Below you find the Debye temperature and elastic constant C12 for 10 crystals that contain caesium. The numbers are calculated values. We used PBEsol in SIESTA.

| crystal | elastic Debye temperature (K) | C12 (GPa) |
|---|---|---|
| CsCrS2 (R-3m) | 328.7 | 31 |
| CsCdF3 (cubic perovskite) | 270.2 | 40 |
| CsCdCl3 (cubic perovskite) | 230.0 | 24 |
| Cs2YAgF6 (Fm-3m) | 207.1 | 36 |
| CsBaH3 (cubic perovskite) | 197.0 | 6 |
| Cs2YAgCl6 (Fm-3m) | 185.2 | 21 |
| CsCdBr3 (cubic perovskite) | 180.4 | 19 |
| CsBi (P4/mmm) | 159.4 | 0 |
| CsBr (CsCl type) | 148.6 | 10 |
| Cs2YAgI6 (Fm-3m) | 132.8 | 15 |

The highest elastic constant C12 belongs to CsCdF3 (40 GPa). The lowest elastic constant C12 belongs to CsBi (0 GPa). In most cases a higher Debye temperature goes with a higher elastic constant C12. Compare CsBaH3 with CsCdBr3. The Debye temperature is 197.0 K for CsBaH3 and 180.4 K for CsCdBr3. By the tendency, you would expect the opposite of what we find: the elastic constant C12 of CsBaH3 is lower, 6 GPa against 19 GPa. CsBi against Cs2YAgI6 breaks the tendency too. The Debye temperature is 159.4 K for CsBi and 132.8 K for Cs2YAgI6, so CsBi has the higher Debye temperature. Even so, CsBi has the lower elastic constant C12, with 0 GPa against 15 GPa.